### Computed net spin moments per atom across crystals with the cubic Laves structure

We calculate net spin moments per atom for 8 crystals with the cubic Laves structure with LDA, using FLEUR, and list them below. Structure relaxation precedes these calculations and uses PBEsol. The calculations do not produce the mean atomic mass. The formula determines it.

| crystal | mean atomic mass (u) | net moment per atom (μB) |
|---|---|---|
| HfFe2 | 97 | 0.842 |
| SrCo2 | 68 | 0.735 |
| GdMn2 | 89 | 0.237 |
| GdPt2 | 182 | 0.000 |
| ZrFe2 | 68 | 0.792 |
| GdNi2 | 92 | 0.000 |
| GdCo2 | 92 | 0.003 |
| LuFe2 | 96 | 0.861 |

Of the crystals listed, 4 contain gadolinium. Their mean net spin moment per atom is 0.060 μB, that of the others 0.807 μB. Sorted by mean atomic mass, the crystals show no clear pattern in net spin moment per atom.